The table below gives gap between filled and empty levels, outward shift of the neighbours and maximum shift of a host atom for 10 point defects in crystals that contain molybdenum, calculated with r2SCAN+D3(BJ) using the unnamed code.

| crystal | crystal structure | defect | gap between filled and empty levels (eV) | mean outward shift of neighbours (Å) | max. shift of a host atom (Å) |
|---|---|---|---|---|---|
| WMoS4 | P-3m1 | S-on-W antisite, cell of 48 atoms | 0.3 | 0.02 | 0.069 |
| WMoSe2S2 | Pm | Mo vacancy (site 2 of 2), cell of 23 atoms | 0.1 | 0.01 | 0.471 |
| W3MoS8 | P-6m2 | Mo-on-W antisite (site 2 of 2), cell of 48 atoms | 0.9 | 0.00 | 0.007 |
| Mo2SeS3 | Pm | S vacancy (site 1 of 3), cell of 35 atoms | 0.6 | -0.01 | 0.091 |
| WMo2S6 | – | S vacancy, sheet, cell of 35 atoms | 1.2 | -0.01 | 0.093 |
| Mo4Te3S5 | P3m1 | Mo vacancy (site 1 of 4), cell of 35 atoms | 0.0 | -0.02 | 0.215 |
| W2MoSeS5 | – | S vacancy (site 3 of 5), sheet, cell of 26 atoms | 1.0 | -0.02 | 0.070 |
| NbReMoS6 | – | S vacancy (next to 2 Mo and 1 Nb), sheet, cell of 26 atoms | 1.0 | -0.02 | 0.075 |
| MoSeS | Pnma | S vacancy, cell of 23 atoms | 0.3 | -0.02 | 0.053 |
| WMo3S8 | Imm2 | S vacancy (site 4 of 4), cell of 23 atoms | 0.4 | -0.04 | 0.046 |

The S-on-W antisite in WMoS4 has the largest outward shift of the neighbours in the table, at 0.02 Å. The smallest outward shift of the neighbours belongs to the S vacancy in WMo3S8, at -0.04 Å. The outward shift of the neighbours and the maximum shift of a host atom do not follow each other in any clear way here.